# Crystals of space group Fddd and their mean nearest-neighbour distances

This table holds calculated values for 9 crystals of space group Fddd. It gives their mean nearest-neighbour distances. PET-OMat-S+D3(BJ) in UPET 0.3.1 was used. Mean atomic mass is fixed by the formula. It is not an output of the calculations.

| crystal | mean nearest-neighbour distance (Å) | mean atomic mass (u) |
|---|---|---|
| Hg2GeO4 | 1.875 | 77 |
| Ga2Ru | 2.564 | 80 |
| K2VAgTe4 | 2.799 | 93 |
| Al2Ru | 2.568 | 52 |
| Cu2SO4 | 1.608 | 32 |
| Ba2AgSi3 | 2.752 | 78 |
| Rb2Pd3Se4 | 2.707 | 90 |
| K2VAgS4 | 2.476 | 46 |
| K2VAgSe4 | 2.600 | 69 |

The mean nearest-neighbour distance is largest for K2VAgTe4 (2.799 Å) and smallest for Cu2SO4 (1.608 Å). The mean atomic mass and the mean nearest-neighbour distance tend to rise together. A higher mean atomic mass mostly goes with a larger mean nearest-neighbour distance. The tendency does not hold for Hg2GeO4 and Al2Ru. The mean atomic mass of Hg2GeO4 is higher (77 u, against 52 u for Al2Ru). Its mean nearest-neighbour distance is smaller (1.875 Å, against 2.568 Å). The trend likewise fails for Ga2Ru and K2VAgSe4. With 80 u, Ga2Ru has a higher mean atomic mass than K2VAgSe4 at 69 u. But Ga2Ru has a smaller mean nearest-neighbour distance: 2.564 Å against 2.600 Å. Consider K2VAgS4 2.476 Å, K2VAgSe4 2.600 Å, K2VAgTe4 2.799 Å. One element goes down a group from each crystal to the next. The mean nearest-neighbour distance rises every time.

The results say nothing about whether each crystal can be made. Some of them exist only on paper.